### Calculated density, volume per atom and maximum zone-centre phonon frequency without LO shift for crystals of two elements

None of the values in this table are measured. The density, volume per atom and maximum zone-centre phonon frequency without LO shift of these 10 crystals of two elements come from HISS calculations carried out in the unnamed code. The mean atomic mass follows from the formula of each crystal and was not calculated.

```
crystal	density (g/cm³)	volume per atom (Å³)	mean atomic mass (u)	max. phonon at Γ, no LO shift (cm⁻¹)
BiSb (R3m)	8.161	33.65	165.37	148
Na3N (ReO3 type)	1.338	25.75	20.74	398
Zr3Sn (I4/mmm)	7.234	22.52	98.10	219
Au5Sn (R32)	16.710	18.28	183.93	133
NbAu3 (P4/mmm)	16.363	17.35	170.95	202
NbS (NiAs type)	6.836	15.18	62.48	399
TaSi2 (Fddd)	9.118	14.39	79.04	468
Cu3Sn (Pmmn)	8.994	14.28	77.34	211
Cu2Ir (CdI2 type)	13.876	12.74	106.44	240
Cu2Ru (CdI2 type)	10.141	12.45	76.05	224
```

In most cases, going to a crystal with a higher mean atomic mass brings a lower maximum zone-centre phonon frequency without LO shift. Cu2Ir and Cu3Sn run against this: Cu2Ir has the higher mean atomic mass (106.44 u against 77.34 u), yet its maximum zone-centre phonon frequency without LO shift is higher (240 cm⁻¹ against 211 cm⁻¹). If we split the table, the 3 crystals that contain tin average 188 cm⁻¹ in maximum zone-centre phonon frequency without LO shift, and the rest average 297 cm⁻¹. The highest maximum zone-centre phonon frequency without LO shift in the table belongs to TaSi2, at 468 cm⁻¹, and the lowest to Au5Sn, at 133 cm⁻¹.